For 8 films with (11-20) faces, the following table gives the work function and density of states near the Fermi level as calculated with PBE+D3(BJ) in CP2K. For the structures, we rely on a prior relaxation with PBEsol.

| crystal | crystal structure | film | work function (eV) | DOS within 0.2 eV of the Fermi level (states/eV per atom) |
|---|---|---|---|---|
| BaSi2(11-20) | P6/mmm | 4.1 Å | 3.3 | 0.4 |
| Si2GeC(11-20) | R3m | 6.8 Å | 4.6 | 0.2 |
| Si5GeC2(11-20) | R3m | 8.2 Å | 4.7 | 0.2 |
| AlAg(11-20) | R-3m | 8.8 Å | 4.4 | 0.4 |
| Bi(11-20) | R-3m | 13.6 Å | 4.0 | 0.3 |
| ZnCuSe2(11-20) | R3m | 3.9 Å | 5.7 | 0.8 |
| Li4Ag2PbBi(11-20) | R3m | 4.7 Å | 3.8 | 0.4 |
| Si4Ge2SnC3(11-20) | P3m1 | 5.2 Å | 4.7 | 0.3 |

The work function ranges from 3.3 eV for BaSi2(11-20) to 5.7 eV for ZnCuSe2(11-20). We find no clear connection between the work function and the density of states near the Fermi level of these crystals.